The table lists the net spin moment per atom and lattice parameter a of 15 crystals of space group Im-3, calculated with PBE in VASP. The mean atomic mass is not a calculated result. It follows directly from the chemical formula.

| crystal | net moment per atom (μB) | mean atomic mass (u) | a (Å) |
|---|---|---|---|
| MgV4Mn3O12 | 0.95 | 29 | 7.401 |
| CaV4Mn3O12 | 0.95 | 30 | 7.433 |
| SrV4Mn3O12 | 0.95 | 32 | 7.467 |
| V4Mn3PbO12 | 0.95 | 38 | 7.487 |
| LaFe4P12 | 0.00 | 43 | 7.822 |
| SrCu3Ru4O12 | 0.17 | 44 | 7.502 |
| LuMn4P12 | 0.28 | 45 | 7.904 |
| NaFe4As12 | 0.17 | 67 | 8.358 |
| YMn4As12 | 0.29 | 71 | 8.471 |
| NaFe4Sb12 | 0.18 | 100 | 9.204 |
| KCr4Sb12 | 0.65 | 100 | 9.577 |
| NaCo4Sb12 | 0.00 | 101 | 9.174 |
| KCo4Sb12 | 0.00 | 102 | 9.203 |
| BaMn4Sb12 | 0.35 | 107 | 9.388 |
| La12Ni6Pb | 0.00 | 117 | 10.263 |

No crystal in the table exceeds the lattice parameter a of La12Ni6Pb, which is 10.263 Å, and none falls below that of MgV4Mn3O12, which is 7.401 Å. In most of the table, where the mean atomic mass is higher, the lattice parameter a is larger as well. KCo4Sb12 and KCr4Sb12 run against this tendency. Although the mean atomic mass of KCo4Sb12 is higher, 102 u as against 100 u, its lattice parameter a (9.203 Å) is smaller than that of KCr4Sb12 (9.577 Å). Averaged over the 5 crystals that contain oxygen, the lattice parameter a is 7.458 Å, compared with 8.936 Å for the rest. The members of the series MgV4Mn3O12 7.401 Å, CaV4Mn3O12 7.433 Å, SrV4Mn3O12 7.467 Å differ in a single element, taken from successive periods of one group. The lattice parameter a grows from each member to the next.